# Films that contain fluorine: electron affinity, ionisation energy and band gap

The table below lists the electron affinity, ionisation energy and band gap of 12 films that contain fluorine. All values were calculated with PBEsol using VASP 6.6.1. These calculations start from structures that had been relaxed with PBE, not with the method used for the values themselves.

| crystal | crystal structure | film | electron affinity (eV) | ionisation energy (eV) | band gap (eV) |
|---|---|---|---|---|---|
| CdF2(110) | fluorite | 3.9 Å | 4.781 | 7.87 | 3.09 |
| RbNaTiF6(110) | F-43m | 12.0 Å | 4.039 | 8.32 | 4.28 |
| BiF3(100) | Pnma | 9.8 Å | 3.316 | 7.71 | 4.39 |
| Al4N3F3(100) | C2 | 16.4 Å | 3.228 | 4.80 | 1.57 |
| LuYSe2F2(11-20) | R-3m | 8.1 Å | 3.104 | 5.31 | 2.21 |
| CaMgF4(010) | Cmmm | 3.6 Å | 2.934 | 6.79 | 3.85 |
| Li2HfF6(11-20) | P-31m | 10.1 Å | 2.883 | 7.60 | 4.72 |
| MgF2(001) | Pa-3 | 7.5 Å | 2.848 | 8.16 | 5.31 |
| Pb2ClOF(110) | Cmme | 5.3 Å | 2.562 | 5.54 | 2.97 |
| LuF3(11-20) | P-3m1 | 3.9 Å | 2.363 | 9.73 | 7.37 |
| Rb2SnF6(10-10) | P-3m1 | 21.4 Å | 2.283 | 7.42 | 5.14 |
| CaHF(110) | half-Heusler | 9.7 Å | 0.909 | 4.80 | 3.89 |

The band gap ranges from 1.57 eV for Al4N3F3(100) to 7.37 eV for LuF3(11-20). There is a tendency in the table for the band gap to be larger where the ionisation energy is higher. We should not read too much into this tendency. For CdF2(110) the ionisation energy is 7.87 eV and for Rb2SnF6(10-10) it is 7.42 eV, so CdF2(110) has the higher ionisation energy. Its band gap, however, is smaller, at 3.09 eV against 5.14 eV. The same kind of exception appears for Pb2ClOF(110) and CaHF(110). Although the ionisation energy of Pb2ClOF(110) (5.54 eV) is higher than that of CaHF(110) (4.80 eV), the band gap of Pb2ClOF(110) (2.97 eV) is smaller than that of CaHF(110) (3.89 eV).